## A table of lattice parameter a and density for crystals of space group P3m1

Below: lattice parameter a and density for 9 crystals of space group P3m1, as calculated with SOGGA in VASP 6.6.1. The mean atomic mass is listed for reference. It was not computed. It is fixed by the formula.

| crystal | a (Å) | mean atomic mass (u) | density (g/cm³) |
|---|---|---|---|
| ZnCuTe2 | 4.11 | 96.03 | 6.23 |
| Cd3Se2S | 4.23 | 87.87 | 5.45 |
| Al3GaIn2Sb6 | 4.41 | 92.57 | 5.03 |
| Al3GaIn2As6 | 4.09 | 69.15 | 4.72 |
| Hg3Se2S | 4.26 | 131.96 | 7.98 |
| Al3GaIn2P6 | 3.94 | 47.18 | 3.60 |
| Zn3Se2S | 3.90 | 64.36 | 5.06 |
| Al3GaIn2N6 | 3.25 | 38.70 | 5.29 |
| SrGaSiH | 4.15 | 46.61 | 4.35 |

In this set, Al3GaIn2Sb6 has the largest lattice parameter a: 4.41 Å. Al3GaIn2N6 lies at the other end, with 3.25 Å. Now compare lattice parameter a and mean atomic mass. Crystals with a larger lattice parameter a mostly have a higher mean atomic mass as well. This is a tendency, not a strict rule. Not every pair follows the trend. For Cd3Se2S the lattice parameter a is 4.23 Å and the mean atomic mass is 87.87 u. For ZnCuTe2 they are 4.11 Å and 96.03 u. So Cd3Se2S has the larger lattice parameter a, but its mean atomic mass is lower.